## Band gaps in a set of crystals that contain tin

The following table holds calculated values. It gives the band gaps for 8 crystals that contain tin. The calculations used PBE0@PBE in GPAW. Before these calculations, the structures were relaxed with another method. That method was PBE. Mean atomic mass comes directly from the formula. The calculations do not produce it.

```
crystal             band gap (eV)  mean atomic mass (u)
SiSn3O8 (Pmmm)              3.303                 42.68
AuSn2BiO6 (Pmm2)            1.964                 73.94
Ge2SnS3 (Cm)                1.834                 60.02
K4Si9Sn3P12 (Pm)            2.146                 40.61
SiSn (C2/c)                 1.280                 73.40
SnPb2Te4 (Ama2)             1.717                149.07
Na4SnO4 (P-1)               4.386                 30.52
Sn4Bi3SbO14 (R-3m)          3.967                 65.80
```

The band gap ranges from 1.280 eV for SiSn to 4.386 eV for Na4SnO4. Where the mean atomic mass is higher, the band gap is usually smaller. Sn4Bi3SbO14 and K4Si9Sn3P12 go against this tendency. The mean atomic mass of Sn4Bi3SbO14 is higher, at 65.80 u against 40.61 u. Yet its band gap is larger, at 3.967 eV against 2.146 eV. 4 crystals in the table contain oxygen. Their mean band gap is 3.405 eV. The mean for the other crystals is 1.744 eV.